**Mean nearest-neighbour distance and density of crystals that contain hafnium**

PET-MAD-S 1.6 calculations in UPET gave the mean nearest-neighbour distance and density listed here for 10 crystals that contain hafnium. The mean atomic mass follows directly from the formula.

```
crystal            mean nearest-neighbour distance (Å)  mean atomic mass (u)  density (g/cm³)
Hf3Zn2Au (P-3m1)                                  2.82                   144             13.1
SrHfS3 (P3m1)                                     2.65                    72              5.1
Hf6Ta2Si2GeC (C2)                                 2.60                   131             12.8
Hf3TiSi8 (C222)                                   2.60                    67              7.2
HfNiSi2 (Pmm2)                                    2.43                    73              8.2
HfTiPC (P3m1)                                     2.31                    67              8.1
HfTiN2 (Pmmn)                                     2.18                    64             10.0
Hf3Si4N7 (Immm)                                   1.96                    53              9.0
HfGe2N4 (I-42d)                                   1.87                    54              7.7
HfMoO5 (C2/m)                                     1.87                    51              5.9
```

In most pairs of crystals, the one with the larger mean nearest-neighbour distance also has the higher mean atomic mass. The trend fails for SrHfS3 against Hf6Ta2Si2GeC. With the larger mean nearest-neighbour distance (2.65 Å against 2.60 Å), SrHfS3 has the lower mean atomic mass (72 u against 131 u).